## Poisson's ratio and elastic constant C13 for crystals that contain palladium

The following table contains calculated Poisson's ratio and elastic constant C13 for 10 crystals that contain palladium. All calculations used PET-OMat-S and were run in UPET 0.3.1.

| crystal | structure | Poisson's ratio | C13 (GPa) |
|---|---|---|---|
| CoNiPd2 | P3m1 | 0.345 | 113.9 |
| Sc2Pd2Pb | P4/mbm | 0.325 | 60.1 |
| Zr2ZnPd | P4/mmm | 0.395 | 109.0 |
| LaMg2Pd9 | R-3m | 0.387 | 78.9 |
| PdPtTe2 | P-3m1 | 0.410 | 74.0 |
| Fe2CoPd | R-3m | 0.390 | 125.7 |
| Co2Ni4Pd | R-3m | 0.281 | 87.3 |
| CoPdSi4 | P4/mmm | 0.354 | 111.4 |
| MnFe3Co2Pd2 | P4mm | 0.317 | 147.3 |
| NiPd5 | P-3m1 | 0.371 | 111.8 |

The Poisson's ratio ranges from 0.281 for Co2Ni4Pd to 0.410 for PdPtTe2. For the crystals considered here, knowing the Poisson's ratio gives little indication of the elastic constant C13.